Crystals of space group P-3m1: density of states near the Fermi level and Fermi velocity

The density of states near the Fermi level and Fermi velocity shown for the following 10 crystals of space group P-3m1 were obtained by calculation, with r2SCAN as the method and GPAW as the code. These calculations start from structures that had already been relaxed with PBEsol. The mean atomic mass is not a result of the calculations. It follows directly from the formula.

\begin{tabular}{lrrr}
\hline
crystal & DOS within 0.2 eV of the Fermi level (states/eV per atom) & mean Fermi velocity (×10⁵ m/s) & mean atomic mass (u) \\
\hline
CrFeSe2 & 0.364 & 2.4 & 66.45 \\
SnP & 0.177 & 4.9 & 74.84 \\
Nb2C & 0.346 & 3.2 & 65.94 \\
Al2CuAu & 0.362 & 10.2 & 78.62 \\
HfTaC2 & 0.257 & 6.7 & 95.87 \\
NbW2 & 0.411 & 8.3 & 153.53 \\
FeNiSe2 & 0.991 & 2.6 & 68.12 \\
LiTiS2 & 0.488 & 3.9 & 29.73 \\
TaNbN2 & 0.246 & 4.8 & 75.47 \\
NiRu2 & 1.327 & 3.8 & 86.94 \\
\hline
\end{tabular}

As a rule, the mean atomic mass is higher where the Fermi velocity is higher, though the trend is not strict. Compare SnP with NiRu2: the Fermi velocity is 4.9 ×10⁵ m/s for SnP and 3.8 ×10⁵ m/s for NiRu2, so SnP has the higher Fermi velocity. Its mean atomic mass, however, is lower, 74.84 u against 86.94 u.